### Crystals that contain aluminium, c-axis product of resistivity and mean free path, minimum optical phonon frequency and density

Below are 20 crystals that contain aluminium with their c-axis product of resistivity and mean free path, minimum optical phonon frequency and density. All values were calculated in the unnamed plane-wave code at the r2SCAN level.

| crystal | c-axis product of resistivity and mean free path (×10⁻¹⁶ Ω m²) | min. optical phonon at Γ (cm⁻¹) | density (g/cm³) |
|---|---|---|---|
| AlNi (R-3m) | 6.82 | 199.33 | 5.83 |
| TiTa2Al (P4/mmm) | 7.03 | 112.68 | 10.70 |
| TiAl2Ag (I-4m2) | 7.20 | 156.63 | 5.37 |
| AlCuPt (P3m1) | 7.86 | 84.26 | 11.31 |
| Al2CuRu3 (P-3m1) | 9.60 | 134.73 | 8.92 |
| AlCuAg2 (I-4m2) | 10.01 | 104.61 | 8.41 |
| AlCu2Ru (P-3m1) | 10.53 | 93.76 | 8.23 |
| TiAl (P4/mmm) | 10.71 | 278.26 | 3.87 |
| TiAl2Ru3 (P-3m1) | 12.21 | 180.77 | 8.22 |
| AlCu2Ag (P-3m1) | 12.31 | 68.92 | 7.81 |
| Al2CuAg (P3m1) | 12.64 | 71.08 | 6.20 |
| AlCuAg2 (P3m1) | 12.69 | 56.61 | 8.26 |
| Ta2Al3Co (R-3m) | 12.79 | 113.37 | 9.56 |
| TaAl2Ru3 (P4/mmm) | 13.11 | 95.55 | 10.51 |
| AlCo2Mo (P4/mmm) | 14.18 | 174.10 | 8.37 |
| Al3CuAg (P3m1) | 15.04 | 95.81 | 5.21 |
| Al3Cu2 (P-3m1) | 15.40 | 129.73 | 4.75 |
| Al3NiCu (P3m1) | 18.54 | 170.28 | 4.83 |
| AlCuPt2 (P3m1) | 34.42 | 50.68 | 14.06 |
| YAl2Si2 (P-3m1) | 104.39 | 153.80 | 3.30 |

The largest c-axis product of resistivity and mean free path in the table is that of YAl2Si2 (104.39 ×10⁻¹⁶ Ω m²), the smallest that of AlNi (6.82 ×10⁻¹⁶ Ω m²). In this table the c-axis product of resistivity and mean free path and the density show no clear relation. AlCu2Ru and TiAl have nearly the same c-axis product of resistivity and mean free path (10.53 ×10⁻¹⁶ Ω m² and 10.71 ×10⁻¹⁶ Ω m²) but clearly different densities (8.23 g/cm³ and 3.87 g/cm³).